Table of mean nearest-neighbour distance, density of states near the Fermi level and density for crystals of space group P4/mmm

All values in the table come from PBEsol calculations in VASP 6.6.1, and they cover the mean nearest-neighbour distance, density of states near the Fermi level and density of 17 crystals of space group P4/mmm.

```
crystal      mean nearest-neighbour distance (Å)  DOS within 0.2 eV of the Fermi level (states/eV per atom)  density (g/cm³)
MgAlHC                                      2.14                                                        0.1              2.7
Ca2TiTaO6                                   2.09                                                        0.2              5.6
Al3NiCu2                                    2.52                                                        0.2              5.9
HgGeTeS                                     2.83                                                        0.3              7.6
Al3Ru                                       2.63                                                        0.3              5.4
AgSn                                        3.07                                                        0.4              9.0
La2VPtO6                                    2.12                                                        0.5              8.3
GaFe2Co3                                    2.42                                                        0.5              8.9
SrMg2Al                                     3.14                                                        0.6              2.6
LaCd2Ru2B                                   2.45                                                        0.7              8.9
NaLaRu2O6                                   2.08                                                        0.7              6.5
NaCa                                        3.75                                                        0.8              1.4
CsK3                                        4.61                                                        0.9              1.3
La6ZnPbC2                                   2.77                                                        0.9              6.9
SrSc2PbO6                                   2.21                                                        1.0              5.8
Fe5Co2Ni2Pt                                 2.44                                                        1.1             10.3
Co2Pd5Pt                                    2.69                                                        1.5             12.8
```

Co2Pd5Pt has the highest density in the table, at 12.8 g/cm³, and CsK3 the lowest, at 1.3 g/cm³. No clear link shows up between the density of states near the Fermi level and the density in this set. A mean density of 10.7 g/cm³ holds for the 3 crystals that contain cobalt, compared with 5.6 g/cm³ for the others.